Computed maximum shift of a host atom, defect formation energy and outward shift of the neighbours for point defects in crystals that contain nitrogen

We calculate the maximum shift of a host atom, defect formation energy and outward shift of the neighbours of 10 point defects in crystals that contain nitrogen with MACE-MPA-0+D3(BJ), using MACE, and collect the results in the table below.

| crystal | crystal structure | defect | max. shift of a host atom (Å) | defect formation energy (eV) | mean outward shift of neighbours (Å) |
|---|---|---|---|---|---|
| ZnGeN2 | R3m | Ge vacancy, −0.8% biaxial strain in the (0001) plane, cell of 27 atoms | 0.4 | 5.261 | 0.31 |
| Zr3Hf3N8 | Imm2 | Hf vacancy (6-fold site), cell of 27 atoms | 0.2 | 10.080 | 0.18 |
| Al2GaN3 | Cm | Ga vacancy (site 2 of 2), cell of 35 atoms | 0.2 | 6.809 | 0.15 |
| Sc3AlN4 | C2/m | N vacancy (next to 2 Al and 4 Sc), cell of 31 atoms | 0.2 | 3.420 | 0.11 |
| AlBN2 | P-4m2 | Al vacancy, −1.2% biaxial strain in the (001) plane, cell of 63 atoms | 0.2 | 4.353 | 0.04 |
| Sc3In2N5 | C2/m | N vacancy (next to 3 In and 3 Sc), cell of 29 atoms | 0.1 | 2.316 | 0.02 |
| ZrHf2N4 | Cmcm | Hf-on-Zr antisite, cell of 42 atoms | 0.0 | −0.273 | −0.02 |
| AlGaIn6N8 | P3m1 | N vacancy (site 1 of 4), cell of 31 atoms | 0.4 | 1.977 | −0.05 |
| AlGaInN3 | Imm2 | N vacancy (next to 2 Ga and 2 In), cell of 29 atoms | 0.2 | 1.898 | −0.09 |
| GaAlN2 | Pm | N vacancy (site 3 of 8), cell of 31 atoms | 0.1 | 3.563 | −0.12 |

The outward shift of the neighbours mostly increases along with the defect formation energy: a higher defect formation energy usually comes with a larger outward shift of the neighbours. The N vacancy in GaAlN2 departs from this trend: its defect formation energy is higher than that of the Hf-on-Zr antisite in ZrHf2N4 (3.563 eV against −0.273 eV), yet its outward shift of the neighbours is smaller (−0.12 Å against −0.02 Å).

The defect energies describe neutral defects, with atoms exchanged with the pure elements.